# Calculated maximum atomic spin moment and maximum gap near the Fermi level of point defects in crystals that contain oxygen

Set: 9 point defects in crystals that contain oxygen. Quantities: maximum atomic spin moment and maximum gap near the Fermi level. Source: optB88-vdW calculations in SIESTA 5.4.2. Relaxation of the structures preceded these runs and used r2SCAN.

| crystal | crystal structure | defect | max. spin moment of an atom (μB) | max. gap near the Fermi level (eV) |
|---|---|---|---|---|
| Ba2LaRuO6 | R-3 | Cl-doped, cell of 30 atoms | 1.799 | 0.936 |
| TiNiO3 | R-3 | Nb-doped, cell of 40 atoms | 1.474 | 0.846 |
| La2O3 | P-3m1 | 11.1% Si | 1.234 | 1.167 |
| MgO | rock salt | Au-doped, cell of 32 atoms | 0.473 | 1.761 |
| BPO4 | I-4 | Ge-doped, cell of 30 atoms | 0.346 | 3.431 |
| Na2MoO4 | spinel | Ta-doped, cell of 28 atoms | 0.210 | 4.125 |
| Si3GeO8 | C2 | Ga-doped, cell of 48 atoms | 0.192 | 4.736 |
| SrAu2O4 | I4_1/a | Sr vacancy, cell of 27 atoms | 0.168 | 1.316 |
| Na2MgC2O6 | R-3 | Ga-doped, cell of 44 atoms | 0.153 | 4.465 |

Top of the range in maximum gap near the Fermi level: Ga-doped Si3GeO8, 4.736 eV. Bottom: Nb-doped TiNiO3, 0.846 eV. A larger maximum atomic spin moment usually goes with a smaller maximum gap near the Fermi level in this table. Compare Ge-doped BPO4 and the Sr vacancy in SrAu2O4. Ge-doped BPO4 has the larger maximum atomic spin moment, 0.346 μB against 0.168 μB. Its maximum gap near the Fermi level, 3.431 eV, is still larger than the 1.316 eV of the Sr vacancy in SrAu2O4.